Values of band gap, Poisson's ratio and transverse speed of sound calculated for crystals of space group C2/c

The table lists the band gap, Poisson's ratio and transverse speed of sound of 7 crystals of space group C2/c, calculated with PBEsol in VASP 6.6.1.

| crystal | band gap (eV) | Poisson's ratio | transverse speed of sound (km/s) |
|---|---|---|---|
| CaSi2O5 | 4.89 | 0.319 | 4.4 |
| AlInSe2 | 0.00 | 0.250 | 1.6 |
| CaCdSi2O6 | 3.52 | 0.323 | 3.1 |
| NbAlO4 | 2.64 | 0.314 | 4.3 |
| YNbO4 | 3.55 | 0.307 | 3.5 |
| NaLiNb2O6 | 3.81 | 0.356 | 2.5 |
| Li3HF2 | 6.13 | 0.175 | 4.9 |

At the top of the band gap scale stands Li3HF2 with 6.13 eV, at the bottom AlInSe2 with 0.00 eV. Crystals with a larger band gap tend to have a higher transverse speed of sound as well. NaLiNb2O6 is an exception: its band gap is larger than that of NbAlO4 (3.81 eV against 2.64 eV), yet its transverse speed of sound is lower (2.5 km/s against 4.3 km/s).

PBEsol usually gives band gaps below the measured values.